All values in the table are calculated. They cover the mean nearest-neighbour distance and surface energy of 9 films with (11-20) faces and come from PET-MAD-S 1.6 runs in UPET 0.3.1.

```
crystal            crystal structure    film  mean nearest-neighbour distance (Å)  surface energy (J/m²)
Zn2Hg2SeS3(11-20)               P3m1   6.1 Å                                 2.37                    0.3
WN(11-20)                    WC type  10.0 Å                                 2.14                    1.9
Nb2C(11-20)                CdI2 type   7.8 Å                                 2.12                    3.3
Al(11-20)                        hcp  11.4 Å                                 2.76                    1.1
MgGeN2(11-20)                   P3m1   9.6 Å                                 1.85                    1.3
GaAlP2(11-20)                   P3m1   9.7 Å                                 2.33                    0.9
WSi3C4(11-20)                   P3m1   7.8 Å                                 1.85                    2.6
Cd5Te4S(11-20)                   R3m   9.2 Å                                 2.70                    0.3
AuPdSn2(11-20)                 P-3m1   6.3 Å                                 2.71                    0.9
```

Crystals with a higher surface energy tend to have a smaller mean nearest-neighbour distance. The tendency does not hold for Al(11-20) against Zn2Hg2SeS3(11-20): the surface energy is higher for Al(11-20) (1.1 J/m² against 0.3 J/m²), whereas its mean nearest-neighbour distance is larger (2.76 Å against 2.37 Å).